# Table of density of states near the Fermi level and lattice parameter a for crystals of space group P6_3mc that contain carbon

For 8 crystals of space group P6_3mc that contain carbon I computed the density of states near the Fermi level and lattice parameter a using LDA as implemented in VASP 6.6.1. The values are collected below.

```
crystal,DOS within 0.2 eV of the Fermi level (states/eV per atom),a (Å)
TaAlMoC,0.40,3.0315
WSiC2,0.36,3.0758
MoSiC2,0.35,3.0763
NbSiC2,0.41,3.1679
TaSiC2,0.33,3.1753
VSbC2,0.55,3.2950
TiC,0.13,3.5021
WC,0.46,3.5452
```

I see no clear relation between the density of states near the Fermi level and the lattice parameter a in this table. For the 4 entries that contain silicon, the mean lattice parameter a comes to 3.1238 Å, compared with 3.3434 Å for all others. The largest lattice parameter a here belongs to WC, at 3.5452 Å. At the other end is TaAlMoC, with 3.0315 Å.